Crystals that contain cadmium: Poisson's ratio and Debye temperature

For 15 crystals that contain cadmium I ran Stillinger-Weber calculations in LAMMPS. The table shows the resulting Poisson's ratio and Debye temperature.

```
crystal	Poisson's ratio	elastic Debye temperature (K)
ZnCd2Te3 (Imm2)	0.3096	194.08
Zn6Cd6TeSe2S9 (P31m)	0.2821	321.81
Zn3CdHgTe5 (Cm)	0.3280	185.12
ZnCdTe2 (I-42d)	0.3140	198.56
Zn2Cd3HgS6 (P3m1)	0.2915	310.95
Cd2HgTe2S (P3m1)	0.3046	193.97
ZnCd3Te2SeS (Pmm2)	0.2857	237.04
Cd3HgSe2S2 (Pmm2)	0.2675	256.32
ZnCd4Hg3Te8 (C2)	0.3201	170.05
Cd3HgSeS3 (P3m1)	0.2638	272.80
Zn3CdTe3S (Pmm2)	0.3275	239.60
Cd3HgSe2S2 (P3m1)	0.2711	256.49
Cd5Te2Se2S (Imm2)	0.2733	230.29
Cd2HgTeS2 (P3m1)	0.2890	225.36
CdHg2Te3 (P3m1)	0.3310	153.16
```

The Poisson's ratio ranges from 0.2638 for Cd3HgSeS3 up to 0.3310 for CdHg2Te3. As a rough trend, the entries with a higher Debye temperature have a lower Poisson's ratio. I'd point to Zn2Cd3HgS6 and Cd5Te2Se2S as one exception. The Debye temperature is 310.95 K for Zn2Cd3HgS6 and 230.29 K for Cd5Te2Se2S, while the Poisson's ratio is 0.2915 for Zn2Cd3HgS6 and 0.2733 for Cd5Te2Se2S, so the Poisson's ratio of Zn2Cd3HgS6 is higher despite its higher Debye temperature. The mean Poisson's ratio is 0.2739 among the 6 crystals that contain selenium, against 0.3128 among those that don't.